### Crystals of the CsCl type: density and volume per atom

For 12 crystals of the CsCl type, density and volume per atom were calculated with PBEsol, using the unnamed code. Mean atomic mass is fixed by the formula, so it is not a result of these calculations.

```json
[
  {"crystal": "NaCl", "density (g/cm³)": 2.4, "volume per atom (Å³)": 20.5, "mean atomic mass (u)": 29.2},
  {"crystal": "TiAl", "density (g/cm³)": 4.0, "volume per atom (Å³)": 15.8, "mean atomic mass (u)": 37.4},
  {"crystal": "CsBr", "density (g/cm³)": 4.6, "volume per atom (Å³)": 38.2, "mean atomic mass (u)": 106.4},
  {"crystal": "ScAg", "density (g/cm³)": 6.6, "volume per atom (Å³)": 19.4, "mean atomic mass (u)": 76.4},
  {"crystal": "LaN", "density (g/cm³)": 8.3, "volume per atom (Å³)": 15.2, "mean atomic mass (u)": 76.5},
  {"crystal": "ZnCu", "density (g/cm³)": 8.7, "volume per atom (Å³)": 12.3, "mean atomic mass (u)": 64.5},
  {"crystal": "ZnAg", "density (g/cm³)": 9.5, "volume per atom (Å³)": 15.2, "mean atomic mass (u)": 86.6},
  {"crystal": "NbRu", "density (g/cm³)": 10.4, "volume per atom (Å³)": 15.5, "mean atomic mass (u)": 97.0},
  {"crystal": "BaRe", "density (g/cm³)": 11.4, "volume per atom (Å³)": 23.6, "mean atomic mass (u)": 161.8},
  {"crystal": "TaSi", "density (g/cm³)": 11.4, "volume per atom (Å³)": 15.3, "mean atomic mass (u)": 104.5},
  {"crystal": "CoBi", "density (g/cm³)": 12.3, "volume per atom (Å³)": 18.1, "mean atomic mass (u)": 134.0},
  {"crystal": "ZnAu", "density (g/cm³)": 14.2, "volume per atom (Å³)": 15.3, "mean atomic mass (u)": 131.2}
]
```

Crystals with a higher density mostly have a higher mean atomic mass as well. The trend fails for ZnCu against CsBr. Density: 8.7 g/cm³ and 4.6 g/cm³. Mean atomic mass: 64.5 u and 106.4 u. So ZnCu has the higher density, yet its mean atomic mass is lower. Although the atoms of CsBr are heavier than those of ZnCu, CsBr is less dense. The reason is volume per atom: 38.2 Å³ for CsBr, 12.3 Å³ for ZnCu. ZnAu has the highest density in the table, 14.2 g/cm³, and NaCl the lowest, 2.4 g/cm³.